The table gives Poisson's ratio, Debye temperature, Young's modulus and longitudinal speed of sound for 16 crystals of space group C222, calculated with PBEsol in the unnamed plane-wave code.

```
crystal        Poisson's ratio  elastic Debye temperature (K)  Young's modulus (GPa)  longitudinal speed of sound (km/s)
V2Zn5Pt                  0.387                            257                     87                               4.257
Hf2TiO6                  0.443                            177                     26                               4.619
In6SbAsP4                0.297                            257                     72                               4.332
W2MoSi6                  0.220                            592                    388                               7.095
AlGa2In3Sb6              0.279                            221                     62                               3.799
Ti2MoSi4Ge2              0.181                            647                    315                               7.638
Ti2TaSi6                 0.174                            666                    331                               7.795
Zr2TaGe6                 0.197                            444                    251                               5.645
Mn2TeSe                  0.396                            162                     29                               3.413
TaNb2Ge6                 0.207                            465                    284                               5.839
Sr2TiTaNi2As4            0.324                            259                     80                               4.109
V2Zn3Al3                 0.268                            470                    167                               6.086
Al5InAs6                 0.274                            347                     94                               5.381
Al2Ga3InAs6              0.262                            324                     97                               4.942
TaV2Ge6                  0.207                            475                    272                               5.837
Ti2VSi4Ge2               0.173                            668                    302                               7.794
```

At the ends of the Poisson's ratio range stand Ti2VSi4Ge2, with 0.173, and Hf2TiO6, with 0.443. Crystals with a higher Poisson's ratio mostly have a lower Debye temperature. The tendency fails for W2MoSi6 and Zr2TaGe6: Poisson's ratio 0.220 against 0.197, Debye temperature 592 K against 444 K. The crystal with the higher Poisson's ratio, W2MoSi6, has the higher Debye temperature. Split by whether they contain germanium, the crystals give mean Poisson's ratios of 0.193 for the 5 that do and 0.302 for the others.

These calculations do not show whether all of these crystals can be made, and some exist only on paper.